# Table of band gap, net spin moment per atom and volume per atom for crystals that contain oxygen

Here you find 12 crystals that contain oxygen with their band gap, net spin moment per atom and volume per atom, each calculated with PBE in VASP.

\begin{tabular}{lrrrr}
\hline
crystal & structure & band gap (eV) & net moment per atom (μB) & volume per atom (Å³) \\
\hline
Ba2NdNbO6 & C2/m & 0.728 & 0.3 & 16.03 \\
LiFeAs2O7 & C2 & 0.654 & 0.5 & 12.19 \\
Li8CoO6 & P6\_3cm & 0.553 & 0.3 & 9.57 \\
VCr2AlO6 & R3 & 0.195 & 0.8 & 9.75 \\
NaTiSi2O6 & C2/c & 0.183 & 0.1 & 11.19 \\
AlNi2O4 & spinel & 0.000 & 0.4 & 9.72 \\
LiTiC2O6 & R32 & 0.000 & 0.1 & 10.17 \\
SrCaTaVO6 & Pmmm & 0.000 & 0.2 & 12.54 \\
Cr2NiO4 & Imma & 0.000 & 0.3 & 10.29 \\
Li2IrMoO6 & R-3 & 0.000 & 0.1 & 10.28 \\
BaFeCO2 & P4/mmm & 0.000 & 0.3 & 13.06 \\
TaV4CrO12 & Cmmm & 0.000 & 0.4 & 10.36 \\
\hline
\end{tabular}

Ba2NdNbO6 has the largest volume per atom in the table, 16.03 Å³, and Li8CoO6 has the smallest, 9.57 Å³. The volume per atom and the band gap show no clear relation in this table. Li8CoO6 (9.57 Å³) and AlNi2O4 (9.72 Å³) hardly differ in volume per atom. Their band gap values, 0.553 eV and 0.000 eV, differ clearly.

The results do not show whether all of these crystals can be made. Some are known only from calculations.